Crystals of space group P6_3/mmc: shear modulus, elastic constant C44 and elastic constant C12

For 11 crystals of space group P6_3/mmc, the shear modulus, elastic constant C44 and elastic constant C12 were calculated at the r2SCAN level using GPAW 26.7.0. The results are collected in the following table. The mean atomic mass column is derived from the formula of each crystal, not calculated.

```
crystal  shear modulus (GPa)  C44 (GPa)  mean atomic mass (u)  C12 (GPa)
MoB2                   233.4      253.2                 39.19     181.48
Si                      67.4       53.4                 28.09      52.60
Al                      38.3       33.6                 26.98      66.98
NaBeAs                  37.4       20.2                 35.64      35.03
NaLiS                   24.7       26.1                 20.66      28.83
KLiS                    21.8       20.6                 26.03      16.90
NaCuAs                  21.4       14.2                 53.82      69.93
RbLiS                   19.6       18.3                 41.49      15.07
CsLiS                   17.3       15.8                 57.30      13.91
Na3Sb                   13.8        9.4                 47.68      15.50
NaAuTe                  12.8        5.8                115.85      66.77
```

Crystals with a higher shear modulus tend to have a higher elastic constant C44 as well. An exception: NaBeAs has a higher shear modulus than NaLiS (37.4 GPa and 24.7 GPa), but the elastic constant C44 of NaBeAs, 20.2 GPa, is lower than that of NaLiS, 26.1 GPa. Reading down the shear modulus column, the highest value is that of MoB2, 233.4 GPa, and the lowest value is that of NaAuTe, 12.8 GPa.